Using r2SCAN in VASP 6.6.1, the Fermi velocities were calculated for 11 crystals that contain vanadium, and these values make up the table below. All calculations were done on structures that had previously been relaxed with PBE. While the other values come from the calculations, the mean atomic mass is fixed by the formula of each crystal.

| crystal | mean Fermi velocity (×10⁵ m/s) | mean atomic mass (u) |
|---|---|---|
| TaVRe2 (P2/m) | 5.79 | 151.1 |
| VOs2Si (Heusler) | 2.53 | 114.9 |
| VSnPbC (P3m1) | 3.50 | 97.2 |
| VFe2Si (Heusler) | 1.69 | 47.7 |
| NbVN2 (P3m1) | 2.78 | 43.0 |
| VAl3 (I4/mmm) | 2.23 | 33.0 |
| VN (rock salt) | 4.34 | 32.5 |
| VN (P4/nmm) | 4.60 | 32.5 |
| TiVC2 (R-3m) | 4.18 | 30.7 |
| ScVH2 (Pmmm) | 2.63 | 24.5 |
| VB2 (P6/mmm) | 5.01 | 24.2 |

Knowing the mean atomic mass of a crystal in this table does not give a clear indication of its Fermi velocity.